This table lists the band gap and ionisation energy of 10 films that contain germanium, calculated with PBE in GPAW 26.7.0.

| crystal | crystal structure | film | band gap (eV) | ionisation energy (eV) |
|---|---|---|---|---|
| SiGe(11-20) | P3m1 | 8.0 Å, H-capped | 1.216 | 4.630 |
| Si5Ge(100) | I-4m2 | 7.8 Å, H-capped | 1.211 | 4.715 |
| HfGeTe4(110) | Cmc2_1 | 11.5 Å | 0.523 | 4.762 |
| Cu2GeS3(010) | Cc | 17.0 Å | 0.296 | 4.788 |
| SiGeSn2(11-20) | P3m1 | 6.4 Å, H-capped | 1.547 | 5.004 |
| ZnGeSeC(11-20) | R3m | 3.5 Å | 1.577 | 5.164 |
| Ti2Ge3O10(001) | – | 7 Å, Ti at the surface | 1.569 | 5.433 |
| CsGeBr2Cl(010) | Cm | 12.0 Å | 2.612 | 5.864 |
| GeSe2(110) | I-42d | 10.7 Å | 1.411 | 6.118 |
| GeO2(0001) | – | 10 Å, O at the surface | 3.321 | 8.247 |

Among these, GeO2(0001) has the largest band gap (3.321 eV) and Cu2GeS3(010) has the smallest band gap (0.296 eV). There is a general tendency here: the ionisation energy is mostly higher where the band gap is larger. Compare SiGe(11-20) with Cu2GeS3(010). Although the band gap of SiGe(11-20) is larger (1.216 eV against 0.296 eV), its ionisation energy is lower, at 4.630 eV against 4.788 eV.